Calculated Fermi velocities for 9 crystals that contain palladium are tabulated here. Method: r2SCAN, program: VASP. Structures were relaxed beforehand with PBEsol. The mean atomic mass follows directly from the formula and is not a calculated value.

```
crystal   structure  mean Fermi velocity (×10⁵ m/s)  mean atomic mass (u)
AuPd           R-3m                             5.6                 151.7
TaPd2          Immm                             5.5                 131.3
LaPd           Cmcm                             5.2                 122.7
CoPdPtRu       Pmmm                             3.7                 115.4
Fe2PdPt        Cmmm                             4.8                 103.3
CoPd      CsCl type                             4.2                  82.7
Ni2Pd          Immm                             2.9                  74.6
Co2NiPd        Pmmm                             3.4                  70.7
MnCoNiPd       P4mm                             3.1                  69.7
```

- In most cases a higher Fermi velocity comes with a higher mean atomic mass.
- Not every pair follows this. For Fe2PdPt the Fermi velocity is 4.8 ×10⁵ m/s, for CoPdPtRu it is 3.7 ×10⁵ m/s, yet the mean atomic mass of Fe2PdPt, at 103.3 u, is lower than the 115.4 u of CoPdPtRu.
- Mean Fermi velocity: 3.1 ×10⁵ m/s for the 3 crystals that contain nickel, 4.8 ×10⁵ m/s for the rest.
- The Fermi velocity is highest for AuPd and lowest for Ni2Pd, at 5.6 ×10⁵ m/s and 2.9 ×10⁵ m/s.